## Surface energy, mean nearest-neighbour distance and work function of films that contain tantalum

Here I have collected surface energy, mean nearest-neighbour distance and work function for 17 films that contain tantalum. All values were calculated with r2SCAN, using VASP.

| crystal | crystal structure | film | surface energy (J/m²) | mean nearest-neighbour distance (Å) | work function (eV) |
|---|---|---|---|---|---|
| TaAs(100) | I4_1md | 6.9 Å | 2.329 | 2.56 | 4.868 |
| Ta4InTe4Se4(001) | F-43m | 5.5 Å | 0.318 | 2.62 | 4.670 |
| TaP(110) | I4_1md | 4.7 Å | 2.124 | 2.48 | 4.609 |
| TaNbRu2(110) | P4/mmm | 6.4 Å | 2.538 | 2.66 | 4.625 |
| TaWO4(010) | Cmmm | 14.1 Å | 1.450 | 1.97 | 4.909 |
| TaB2(11-20) | P6/mmm | 7.7 Å | 2.282 | 1.98 | 4.713 |
| TaCo2(10-10) | P6_3/mmc | 8.1 Å | 3.011 | 2.41 | 4.329 |
| TaTe4(100) | P4/mcc | 13.3 Å | 0.124 | 2.88 | 4.878 |
| Ta2C(10-10) | CdI2 type | 5.4 Å | 3.736 | 2.12 | 3.662 |
| TaW(110) | Cmme | 5.2 Å | 3.351 | 2.58 | 4.097 |
| HfTaB2(110) | P4/mmm | 7.0 Å | 2.339 | 2.31 | 5.055 |
| TaNbC2(010) | C2/m | 4.7 Å | 3.465 | 2.17 | 4.045 |
| TaC(110) | zinc blende | 13.6 Å | 2.378 | 2.05 | 4.089 |
| TaSiAs(100) | P4/nmm | 8.7 Å | 2.019 | 2.57 | 4.617 |
| TiTaCN(11-20) | R3m | 9.2 Å | 3.066 | 2.09 | 3.539 |
| TaNiB2(001) | Pnma | 12.2 Å | 3.133 | 1.99 | 4.851 |
| TaN(10-10) | P-62m | 12.0 Å | 2.942 | 2.08 | 4.580 |

Ta2C(10-10) has the highest surface energy here, at 3.736 J/m², and TaTe4(100) the lowest, at 0.124 J/m². Broadly, a larger work function comes with a lower surface energy in this table, although the pattern is not strict. For HfTaB2(110) and Ta4InTe4Se4(001) the order is different: HfTaB2(110) has the larger work function (5.055 eV versus 4.670 eV), while its surface energy (2.339 J/m²) is higher than that of Ta4InTe4Se4(001) (0.318 J/m²). Taking the 4 crystals that contain carbon separately, their mean surface energy comes to 3.161 J/m², while the others average 2.151 J/m².